Quantum ESPRESSO 7.5 calculations with LDA give the band gap and effective electron mass of the 10 crystals of space group P3m1 listed here. The underlying crystal structures were obtained by relaxation with PBEsol.

\begin{tabular}{lrr}
\hline
crystal & band gap (eV) & electron mass (mₑ) \\
\hline
ZnCd2SeS2 & 0.46 & 0.083 \\
MgZn6HgS8 & 0.96 & 0.167 \\
Zn6BeHgS8 & 1.09 & 0.192 \\
YScInN3 & 1.09 & 0.471 \\
MgZnCd2Se2S2 & 1.18 & 0.120 \\
HfSiC2 & 1.19 & 0.339 \\
Be5CdSe6 & 1.34 & 0.322 \\
ScAl5N6 & 2.93 & 0.968 \\
ScAl3N4 & 2.94 & 0.922 \\
Zr2HfPb3O9 & 2.98 & 0.353 \\
\hline
\end{tabular}

A larger effective electron mass tends to go with a larger band gap. Compared with Be5CdSe6, YScInN3 has a larger effective electron mass, 0.471 mₑ against 0.322 mₑ, but a smaller band gap, 1.09 eV against 1.34 eV.

LDA usually gives band gaps smaller than measured.